We calculated maximum atomic spin moment, volume per atom and density for 6 crystals of space group Fm-3m that contain iron. The runs used WC in SIESTA. Results are in the table. Mean atomic mass comes from the chemical formula, not from the calculations.

```
crystal    max. spin moment of an atom (μB)  volume per atom (Å³)  density (g/cm³)  mean atomic mass (u)
TaFe3                                 2.523                12.472           11.600                 87.12
Fe3Sn                                 2.615                13.303            8.932                 71.56
Fe3Ni                                 2.728                11.259            8.342                 56.56
FeNi3                                 2.885                10.788            8.925                 57.98
Ba2NbFeO6                             3.877                13.250            6.510                 51.94
Rb2KFeF6                              4.128                17.381            3.629                 37.99
```

Crystals with a higher density mostly have a smaller maximum atomic spin moment. Compare FeNi3 and Fe3Ni. Density: 8.925 g/cm³ and 8.342 g/cm³. Maximum atomic spin moment: 2.885 μB and 2.728 μB. So FeNi3 has the higher density but the larger maximum atomic spin moment. The maximum atomic spin moment ranges from 2.523 μB for TaFe3 to 4.128 μB for Rb2KFeF6.